For 13 crystals that contain selenium, we calculated densities of states near the Fermi level with PBE in Elk 10.4.9. The results are in the table. Before the calculations, the structures were relaxed with PBEsol. Mean atomic masses come from the formulas, not from the calculations.

| crystal | structure | mean atomic mass (u) | DOS within 0.2 eV of the Fermi level (states/eV per atom) |
|---|---|---|---|
| Ni3Pb2Se2 | R-3m | 107 | 0.55 |
| AgAsSe2 | R-3m | 85 | 0.15 |
| TaPbSe2 | P-6m2 | 137 | 0.41 |
| CuSe | wurtzite | 71 | 0.71 |
| LiInSe | P4/mmm | 67 | 0.34 |
| Zn3Te2Se | P-3m1 | 88 | 0.39 |
| CoSe | NiAs type | 69 | 0.90 |
| Ni2SeS | R-3m | 57 | 0.63 |
| TaPt2Te2Se4 | C2/m | 127 | 0.69 |
| NiSe | NiAs type | 69 | 0.63 |
| MgHgTeSe | P4/mmm | 108 | 0.26 |
| RbIn3Se2 | P6/mmm | 98 | 0.33 |
| MgCdTeSe | P4/mmm | 86 | 0.14 |

The density of states near the Fermi level and the mean atomic mass show no clear relation in this table. The density of states near the Fermi level is highest for CoSe, with 0.90 states/eV per atom, and lowest for MgCdTeSe, with 0.14 states/eV per atom.

These calculations do not show whether all of these crystals can be made. Some exist only on paper.